Results for crystals that contain nitrogen: minimum optical phonon frequency, elastic constant C11 and estimated Vickers hardness

For 10 crystals that contain nitrogen, the minimum optical phonon frequency, elastic constant C11 and estimated Vickers hardness were computed with VASP using LDA. The values are collected in the table below.

| crystal | structure | min. optical phonon at Γ (cm⁻¹) | C11 (GPa) | estimated Vickers hardness (GPa) |
|---|---|---|---|---|
| GaInN2 | P3m1 | 108 | 266.49 | 11.4 |
| Al2PN | P3m1 | 144 | 194.54 | 8.7 |
| GaInN2 | P-4m2 | 150 | 299.69 | 11.7 |
| Al2PN | R3m | 150 | 188.56 | 8.4 |
| Al2PN | P-4m2 | 213 | 203.46 | 9.2 |
| GaB2PN2 | I-4m2 | 228 | 470.33 | 25.9 |
| Al4PN3 | P-43m | 241 | 233.38 | 12.9 |
| InB3N4 | P-43m | 277 | 477.10 | 23.8 |
| B2PN | R3m | 293 | 466.16 | 29.8 |
| B2PN | P-4m2 | 407 | 537.24 | 33.6 |

The table shows a general tendency for the elastic constant C11 to rise with the estimated Vickers hardness, even if individual crystals depart from it. The tendency is not without exceptions. Thus B2PN (R3m) has a higher estimated Vickers hardness than InB3N4 (29.8 GPa against 23.8 GPa), yet its elastic constant C11 is lower: 466.16 GPa compared with 477.10 GPa. The estimated Vickers hardness ranges from 8.4 GPa for Al2PN (R3m) to 33.6 GPa for B2PN (P-4m2).